# The calculated distance to the site's neighbours, change in volume per atom and density of states near the Fermi level of a set of point defects in crystals that contain tantalum

The table brings together 10 point defects in crystals that contain tantalum and their distance to the site's neighbours, change in volume per atom and density of states near the Fermi level, every figure the result of a calculation with r2SCAN, run in the unnamed plane-wave code.

```
crystal    crystal structure                      defect  mean distance to neighbours (Å)  change in volume (%)  DOS within 0.4 eV of the Fermi level (states/eV per atom)
Ta3Au                  Pm-3n   W-doped, cell of 32 atoms                            3.007                 -0.40                                                        1.1
Ta                       bcc                     6.25% Y                            2.981                  2.70                                                        1.3
TiTaAl2                 P2/m  Cd-doped, cell of 36 atoms                            2.932                  0.72                                                        0.8
Ta4N5                   I4/m   S-doped, cell of 36 atoms                            2.439                  2.36                                                        0.2
Ta2F                    Fmmm  Se-doped, cell of 36 atoms                            2.393                  1.82                                                        0.6
Ta3SiC2             P6_3/mmc                       25% B                            2.253                  1.40                                                        0.4
Ti7TaC4                  R3m  Zr-doped, cell of 48 atoms                            2.246                  0.90                                                        0.5
TaC                rock salt                    6.25% Al                            2.177                 -0.78                                                        0.3
Zr2TaSiC4               P3m1  Ga-doped, cell of 32 atoms                            2.176                  1.02                                                        0.3
TaNbN2                   P-6   B-doped, cell of 36 atoms                            2.174                  0.85                                                        0.1
```

The distance to the site's neighbours spans the range from 2.174 Å for B-doped TaNbN2 to 3.007 Å for W-doped Ta3Au. As a loose trend, the distance to the site's neighbours is larger in those crystals whose density of states near the Fermi level is higher. The comparison of Zr-doped Ti7TaC4 with S-doped Ta4N5 goes against the trend. With 0.5 states/eV per atom to 0.2 states/eV per atom, Zr-doped Ti7TaC4 has the higher density of states near the Fermi level, but with 2.246 Å to 2.439 Å, its distance to the site's neighbours is the smaller of the two. If the table is split in two, the 4 crystals that contain carbon average 2.213 Å in distance to the site's neighbours, while the remaining ones average 2.654 Å.